For 9 crystals of space group P-6m2, volume per atom and formation energy were computed. The method was MACE-MPA-0, and the program was MACE. The table shows the results. No calculation is needed for the mean atomic mass. The formula gives it.

| crystal | volume per atom (Å³) | mean atomic mass (u) | formation energy (eV/atom) |
|---|---|---|---|
| ZrRuN2 | 11.00 | 55.08 | −0.455 |
| Sc2CO | 13.78 | 29.48 | −1.866 |
| NaNbNCl | 14.39 | 41.34 | −0.654 |
| In3Ni8Bi | 14.50 | 85.25 | 0.034 |
| V3Fe3Sn2 | 14.81 | 69.72 | 0.036 |
| Nb4P2O | 15.31 | 64.22 | −0.820 |
| Pt8SiGe3 | 15.85 | 150.55 | −0.324 |
| Au2PtIr | 16.41 | 195.31 | 0.244 |
| HgPb5Te6 | 43.49 | 166.85 | −0.290 |

Where the volume per atom is larger, the mean atomic mass is mostly higher too. Nb4P2O and In3Ni8Bi break the trend. The volume per atom is larger for Nb4P2O (15.31 Å³) than for In3Ni8Bi (14.50 Å³). The mean atomic mass is lower for Nb4P2O (64.22 u) than for In3Ni8Bi (85.25 u). The volume per atom is largest for HgPb5Te6 (43.49 Å³) and smallest for ZrRuN2 (11.00 Å³).